Below are 10 crystals that contain germanium. Their effective hole mass, density and formation energy come from PBEsol calculations run in VASP 6.6.1.

```json
[
  {"crystal": "Mg3BeGe4P8 (C2)", "hole mass (mₑ)": 0.30, "density (g/cm³)": 3.10, "formation energy (eV/atom)": -0.2491},
  {"crystal": "Mg2SiGeAs4 (I-4)", "hole mass (mₑ)": 0.20, "density (g/cm³)": 3.88, "formation energy (eV/atom)": -0.2589},
  {"crystal": "GeSeS (Pc)", "hole mass (mₑ)": 0.51, "density (g/cm³)": 4.04, "formation energy (eV/atom)": -0.2757},
  {"crystal": "Cd2Ag4GeSnS8 (Pm)", "hole mass (mₑ)": 0.23, "density (g/cm³)": 4.98, "formation energy (eV/atom)": -0.3465},
  {"crystal": "Si2GeSnS8 (P2)", "hole mass (mₑ)": 2.20, "density (g/cm³)": 2.54, "formation energy (eV/atom)": -0.4691},
  {"crystal": "Zn2GeO3 (Cm)", "hole mass (mₑ)": 1.62, "density (g/cm³)": 5.58, "formation energy (eV/atom)": -1.2932},
  {"crystal": "MgGe3O4 (P2_1/m)", "hole mass (mₑ)": 1.14, "density (g/cm³)": 4.87, "formation energy (eV/atom)": -1.5084},
  {"crystal": "Ge2SnO6 (C2/c)", "hole mass (mₑ)": 2.76, "density (g/cm³)": 4.97, "formation energy (eV/atom)": -1.6917},
  {"crystal": "SiGeO4 (P312)", "hole mass (mₑ)": 2.09, "density (g/cm³)": 2.74, "formation energy (eV/atom)": -2.2603},
  {"crystal": "ZrSi4Ge2SnO16 (Cm)", "hole mass (mₑ)": 1.51, "density (g/cm³)": 5.35, "formation energy (eV/atom)": -2.4023}
]
```

The effective hole mass is largest for Ge2SnO6 (2.76 mₑ) and smallest for Mg2SiGeAs4 (0.20 mₑ). As a tendency, the crystals with the higher formation energies are those with the smaller effective hole masses, with some exceptions. One case against the tendency: Si2GeSnS8 has a formation energy of -0.4691 eV/atom and ZrSi4Ge2SnO16 one of -2.4023 eV/atom, but the effective hole mass of Si2GeSnS8 (2.20 mₑ) is larger than that of ZrSi4Ge2SnO16 (1.51 mₑ). Taking only the 5 crystals that contain oxygen, the mean effective hole mass comes to 1.82 mₑ, against 0.69 mₑ for the remaining ones.